Calculated band gap and effective hole mass of crystals that contain sulfur

Using VASP 6.6.1 with r2SCAN+rVV10, we obtained the band gap and effective hole mass of 13 crystals that contain sulfur, listed below. All structures had been relaxed with PBE+D3(BJ) before these calculations. The mean atomic mass comes from the formula alone and needs no calculation.

| crystal | structure | band gap (eV) | mean atomic mass (u) | hole mass (mₑ) |
|---|---|---|---|---|
| HfSn3S8 | Cm | 0.45 | 65.92 | 0.604 |
| Zr3Se2S4 | C2/m | 0.73 | 62.21 | 0.578 |
| W3MoTe3Se4S | Pm | 0.75 | 114.85 | 1.018 |
| W3MoTeSe4S3 | Pm | 0.78 | 98.93 | 0.829 |
| ZrSn4Se2S8 | P3m1 | 0.82 | 65.37 | 0.604 |
| W4Se5S3 | Pm | 0.91 | 102.20 | 0.701 |
| W4SeS7 | Cm | 0.96 | 86.56 | 0.625 |
| ZrHfS4 | P2/m | 1.02 | 66.33 | 0.651 |
| ZrHf2S6 | C2/m | 1.05 | 71.17 | 0.651 |
| GaInS2 | R3m | 1.35 | 62.17 | 0.348 |
| ZnSnS2 | Cm | 1.39 | 62.05 | 0.342 |
| MgSnS2 | I4mm | 1.46 | 51.78 | 0.342 |
| GaS | P6_3/mmc | 1.80 | 50.89 | 0.413 |

The mean atomic mass and the effective hole mass broadly rise together: where the mean atomic mass is higher, the effective hole mass is mostly larger. ZnSnS2 and GaS go against this trend: ZnSnS2 has the higher mean atomic mass of the two (62.05 u against 50.89 u), yet its effective hole mass is smaller (0.342 mₑ against 0.413 mₑ). On average, the effective hole mass is 0.793 mₑ for the 4 crystals that contain tungsten and 0.504 mₑ for the others.